Crystals of space group I-4m2 and their calculated band gaps

Listed below are the calculated band gaps of 6 crystals of space group I-4m2. The calculations were done with SCAN in GPAW 26.7.0. Before these calculations, the structures were relaxed with a different method, r2SCAN. The column with the mean atomic mass contains no calculated values. These follow from the formula of each crystal.

\begin{tabular}{lrr}
\hline
crystal & band gap (eV) & mean atomic mass (u) \\
\hline
Y2H2C & 0.574 & 38 \\
In2H2C & 0.705 & 49 \\
Ga3AsP2 & 1.721 & 58 \\
LaTaSiGeO8 & 3.418 & 46 \\
Si5C & 0.000 & 25 \\
Si5Sn & 0.505 & 43 \\
\hline
\end{tabular}

The largest band gap in the table belongs to LaTaSiGeO8, with 3.418 eV, and the smallest band gap to Si5C, with 0.000 eV. Looking down the table, one sees that the band gap mostly follows the mean atomic mass: crystals with a higher mean atomic mass usually have a larger band gap. In2H2C is an exception to this trend: its mean atomic mass is higher than that of LaTaSiGeO8 (49 u against 46 u), yet its band gap is smaller (0.705 eV against 3.418 eV).